The following table lists 7 crystals that contain silicon together with their minimum direct gaps, values that were obtained from LDA calculations carried out in Elk. The calculations start from crystal structures that had already been relaxed with rev-vdW-DF2. The mean atomic mass requires no calculation, since it is fixed by the chemical formula alone.

```
crystal            minimum direct gap (eV)  mean atomic mass (u)
SiC (zinc blende)                    4.500                  20.0
SiC (P-6m2)                          1.806                  20.0
GeSiC2 (P-6m2)                       1.573                  31.2
SiSnC2 (P-6m2)                       0.704                  42.7
SiSe2 (I-42d)                        2.223                  62.0
SiC (P6_3/mmc)                       0.914                  20.0
SiSe2 (CdI2 type)                    1.006                  62.0
```

The minimum direct gap offers little guidance as to the mean atomic mass here, since the two show no clear connection across the table. Of all the crystals listed, SiC (zinc blende) shows the largest minimum direct gap (4.500 eV), while the smallest minimum direct gap belongs to SiSnC2 (0.704 eV).